We calculate mean nearest-neighbour distance and effective hole mass for 10 crystals of space group R3m with r2SCAN, using VASP, and list them below. The atomic mass column needs no calculation. Each value derives from the formula.

```
crystal     mean nearest-neighbour distance (Å)  mean atomic mass (u)  hole mass (mₑ)
SiC                                      1.8841                 20.05            0.60
Al2AsP                                   2.3922                 39.96            0.31
Zn3BeS4                                  2.2449                 41.67            0.46
Al5B2As5P2                               2.2789                 42.36            0.32
Ca2ZrHfO6                                2.0906                 44.59            1.46
GaInO3                                   2.0360                 46.51            2.26
ScInN2                                   2.1173                 46.95            0.92
CsBrO3                                   1.9816                 52.16            2.16
Sc4ZnAs4S                                2.5418                 57.70            2.14
Rb4ZnAsP                                 2.9535                 73.31            2.02
```

Of all entries, GaInO3 has the largest effective hole mass, 2.26 mₑ, and Al2AsP the smallest, 0.31 mₑ. Across the table, mean atomic masses and effective hole masses mostly rise together. Compare Rb4ZnAsP with GaInO3: the mean atomic mass of Rb4ZnAsP is higher at 73.31 u (against 46.51 u), but its effective hole mass of 2.02 mₑ is smaller than the 2.26 mₑ of GaInO3. Another case: Al5B2As5P2 shows a higher mean atomic mass than SiC does (42.36 u and 20.05 u), and still its effective hole mass, at 0.32 mₑ, is smaller than the 0.60 mₑ of SiC. The mean effective hole mass is 1.96 mₑ for the 3 crystals that contain oxygen and 0.97 mₑ for all others.